**Computed net spin moment per atom, density and band gap across crystals of space group P-4m2**

Listed below are the net spin moment per atom, density and band gap of 7 crystals of space group P-4m2. The numbers come from calculations with r2SCAN as the method and VASP as the code.

```
crystal     net moment per atom (μB)  density (g/cm³)  band gap (eV)
HfVMo2O8                       0.146             6.37           0.00
Mn3PtAs                        0.000             7.33           0.00
Fe4Co2SiGe                     1.385             8.23           0.00
Hf3VO8                         0.083             9.38           0.00
MnCoNi3Pd3                     1.151             9.86           0.00
Mn3PtN                         0.000             9.90           0.00
TiV3W8                         0.179            13.79           0.00
```

The highest density in this set belongs to TiV3W8 (13.79 g/cm³) and the lowest to HfVMo2O8 (6.37 g/cm³). Between the density and the net spin moment per atom, no consistent trend can be seen here. With a density of 9.86 g/cm³ for MnCoNi3Pd3 and 9.90 g/cm³ for Mn3PtN, the two crystals are almost alike in this respect, yet their net spin moment per atom differs markedly, 1.151 μB compared with 0.000 μB.